# Crystals of space group I-42m: calculated volume per atom and density

The table lists the volume per atom and density of 12 crystals of space group I-42m, which we calculate with PBE in VASP. Unlike the other columns, the mean atomic mass follows directly from the formula.

```
crystal     volume per atom (Å³)  density (g/cm³)  mean atomic mass (u)
Na3NbO8                   13.045             3.07                    24
ZrTi3O8                   10.564             4.75                    30
VCu3O4                    11.925             5.32                    38
SrLi2SnS4                 22.757             3.18                    44
NaLaSn2O6                 13.322             6.17                    50
SrNb2PbO6                 13.468             7.11                    58
SrRu2PbO6                 12.459             7.90                    59
Si3Ge4Sn                  23.841             4.30                    62
Sc2ZnSe4                  29.075             3.84                    67
GaHgSe2                   25.851             6.88                   107
HfAu4S4                   23.276             8.68                   122
ZnCdHg2Te4                34.737             6.51                   136
```

Crystals with a larger volume per atom mostly have a higher mean atomic mass as well. SrLi2SnS4 and SrRu2PbO6 go against this tendency: SrLi2SnS4 has the larger volume per atom (22.757 Å³ against 12.459 Å³), yet its mean atomic mass is lower, 44 u against 59 u. Of all entries, ZnCdHg2Te4 shows the largest volume per atom (34.737 Å³) and ZrTi3O8 the smallest volume per atom (10.564 Å³).

Because PBE usually gives slightly larger volumes than measured, its densities are slightly too low.